### Band gap, volume per atom, density and effective electron mass across crystals that contain potassium

For 9 crystals that contain potassium, the table gives the band gap, volume per atom, density and effective electron mass as calculated with r2SCAN+D3(BJ) in GPAW.

| crystal | band gap (eV) | volume per atom (Å³) | density (g/cm³) | electron mass (mₑ) |
|---|---|---|---|---|
| KI (rock salt) | 4.681 | 43.07 | 3.2 | 0.336 |
| KNaTe (P4/nmm) | 2.708 | 33.88 | 3.1 | 0.247 |
| K2BaS2 (P-3m1) | 3.224 | 32.08 | 2.9 | 0.357 |
| KCl (rock salt) | 5.980 | 29.91 | 2.1 | 0.446 |
| KLiTe (P4/nmm) | 3.223 | 29.14 | 3.3 | 0.266 |
| K2NaAsCl6 (Fm-3m) | 3.374 | 26.62 | 2.4 | 0.553 |
| KCuTe (P4/nmm) | 1.032 | 26.20 | 4.9 | 0.320 |
| RbKCd2F6 (Fm-3m) | 3.821 | 16.88 | 4.6 | 0.456 |
| K2SiF6 (Fm-3m) | 8.769 | 13.95 | 2.9 | 0.556 |

Of all crystals listed, K2SiF6 shows the largest effective electron mass, at 0.556 mₑ, while KNaTe shows the smallest, at 0.247 mₑ. The band gap mostly increases along with the effective electron mass: a larger effective electron mass usually comes with a larger band gap. Compared with KI, K2NaAsCl6 has a larger effective electron mass (0.553 mₑ against 0.336 mₑ) but a smaller band gap (3.374 eV against 4.681 eV), contrary to the trend. Crystals that contain tellurium, 3 in number, reach a mean effective electron mass of 0.278 mₑ, while the others reach 0.451 mₑ. K2NaAsCl6 and K2SiF6 have nearly the same effective electron mass (0.553 mₑ and 0.556 mₑ), but their band gap differs clearly (3.374 eV against 8.769 eV).